Below are minimum direct gap and mean nearest-neighbour distance for 7 crystals that contain magnesium, as obtained from calculations with r2SCAN in GPAW.

```
crystal	structure	minimum direct gap (eV)	mean nearest-neighbour distance (Å)
MgGeP2	I-42d	1.739	2.3869
MgZnS2	P4/mmm	1.406	2.5672
MgZn2Se3	P-3m1	0.902	2.6739
Mg4TeSe3	P-43m	2.712	2.6146
MgC2	I4/mmm	3.844	1.5649
CsMgBiH6	P3m1	3.429	1.9412
Mg4TeSeS2	Cm	2.612	2.5154
```

Of all entries, MgC2 shows the largest minimum direct gap (3.844 eV) and MgZn2Se3 the smallest (0.902 eV). Crystals with a larger mean nearest-neighbour distance tend to have a smaller minimum direct gap. The tendency does not hold for Mg4TeSe3 compared with MgGeP2. With mean nearest-neighbour distance values of 2.6146 Å and 2.3869 Å, their minimum direct gaps are 2.712 eV and 1.739 eV, so the minimum direct gap of Mg4TeSe3 is larger.